In this table you will find 9 crystals of space group F-43m. I computed their elastic constant C11, Poisson's ratio and longitudinal speed of sound with GFN1-xTB, running tblite.

| crystal | C11 (GPa) | Poisson's ratio | longitudinal speed of sound (km/s) |
|---|---|---|---|
| Si4GePbN8 | 336.06 | 0.212 | 7.881 |
| Si7SnC8 | 313.04 | 0.236 | 9.924 |
| Si7PbC8 | 303.52 | 0.238 | 8.991 |
| TiSi5N8 | 378.76 | 0.240 | 10.048 |
| HfSi4GeN8 | 305.01 | 0.271 | 7.637 |
| HfSi5N8 | 335.41 | 0.278 | 8.158 |
| ZrSi5N8 | 330.45 | 0.300 | 9.050 |
| MgZnGa4O8 | 124.17 | 0.327 | 5.313 |
| MgGa4CdO8 | 114.82 | 0.348 | 4.900 |

I find the highest elastic constant C11 for TiSi5N8, at 378.76 GPa, and the lowest for MgGa4CdO8, at 114.82 GPa. Where the elastic constant C11 is higher, the longitudinal speed of sound is mostly higher as well. Not every pair fits. For Si4GePbN8 and Si7SnC8 the elastic constant C11 is 336.06 GPa and 313.04 GPa, the longitudinal speed of sound 7.881 km/s and 9.924 km/s, so Si4GePbN8 has the lower longitudinal speed of sound in spite of its higher elastic constant C11. If I average the elastic constant C11 over the 5 crystals that contain nitrogen, I get 337.14 GPa. For the rest the mean is 213.89 GPa. Going down the group in the series TiSi5N8 378.76 GPa, ZrSi5N8 330.45 GPa, HfSi5N8 335.41 GPa, the elastic constant C11 does not move steadily in one direction.